For 11 elemental crystals we ran LDA calculations in Quantum ESPRESSO 7.5. The table shows the resulting transverse speed of sound, entropy at 298 K and volume per atom.

| crystal | structure | transverse speed of sound (km/s) | entropy at 298 K (J/(K·mol of atoms)) | volume per atom (Å³) |
|---|---|---|---|---|
| C | diamond | 12.257 | 2 | 5.508 |
| Ge | diamond | 3.037 | 32 | 22.177 |
| V | bcc | 1.948 | 30 | 12.537 |
| Al | fcc | 3.508 | 27 | 15.825 |
| Si | diamond | 5.166 | 19 | 19.690 |
| Ir | fcc | 3.320 | 35 | 13.849 |
| Nb | bcc | 1.444 | 35 | 17.107 |
| Au | fcc | 1.133 | 47 | 16.530 |
| Ge | P4_2/mnm | 2.741 | 33 | 25.185 |
| Pb | fcc | 1.042 | 62 | 28.922 |
| Mg | hcp | 3.347 | 31 | 21.609 |

Crystals with a higher transverse speed of sound tend to have a lower entropy at 298 K, though not in every case. Not every pair follows this. For Ir the transverse speed of sound is 3.320 km/s and the entropy at 298 K is 35 J/(K·mol of atoms). For V they are 1.948 km/s and 30 J/(K·mol of atoms). So the higher transverse speed of sound here comes with the higher entropy at 298 K.

LDA usually gives volumes slightly smaller than measured ones, and so densities slightly too high.